We use SIESTA 5.4.2 with PBEsol to calculate the densities of states near the Fermi level of 13 crystals that contain phosphorus. The table shows the results. For the geometry, we rely on a prior relaxation with PBE. The mean atomic mass does not come from the calculations. It follows directly from the chemical formula.

```
crystal    structure  mean atomic mass (u)  DOS within 0.2 eV of the Fermi level (states/eV per atom)
AlB4P5           R3m                    23                                                       0.10
ScAl2P3        P-6m2                    32                                                       0.19
CrP             Pnma                    41                                                       0.87
V6AlP           Pm-3                    45                                                       1.36
MnNiP          P-62m                    48                                                       0.66
FeNiP          P-62m                    49                                                       0.66
VMo3P4          Pmm2                    58                                                       0.55
ZnFePBr           Cm                    58                                                       0.66
Ga3Sb2P5       I-4m2                    61                                                       0.17
TaNb2P3         Amm2                    77                                                       0.22
TaReMo2P4       Pmm2                    85                                                       0.37
Ta3VP4          Pmm2                    90                                                       0.20
WP              Pnma                   107                                                       0.41
```

We find no clear connection between the density of states near the Fermi level and the mean atomic mass of these crystals. The density of states near the Fermi level ranges from 0.10 states/eV per atom for AlB4P5 up to 1.36 states/eV per atom for V6AlP.